The band gaps listed here for 11 crystals that contain aluminium are calculated values (MS2, VASP). Relaxation of the structures had been done earlier, with PBEsol. Unlike the other columns, the mean atomic mass is fixed by the formula alone.

\begin{tabular}{lrrr}
\hline
crystal & structure & band gap (eV) & mean atomic mass (u) \\
\hline
AlCo & CsCl type & 0.00 & 43.0 \\
Ti3Al4Pt & Pm & 0.00 & 55.8 \\
Al2GaIn3As3P3 & Cm & 1.52 & 65.5 \\
Al2InSb2As & P3m1 & 0.66 & 81.2 \\
GaAlN2 & P-4m2 & 2.98 & 31.2 \\
Al2GaInP4 & R3m & 1.46 & 45.3 \\
MgAl & R-3m & 0.00 & 25.6 \\
AlAgO2 & P6\_3/mmc & 1.63 & 41.7 \\
Al4Co & I4/mmm & 0.00 & 33.4 \\
Al4Ag & I4/mmm & 0.00 & 43.2 \\
Al2InN3 & Cm & 1.77 & 35.1 \\
\hline
\end{tabular}

The table shows no clear relation between band gap and mean atomic mass. If the table is split, the 3 crystals that contain gallium come to a mean band gap of 1.99 eV, the rest to 0.51 eV.

Calculations of this kind do not show whether all of these crystals can be made. Some exist only on paper.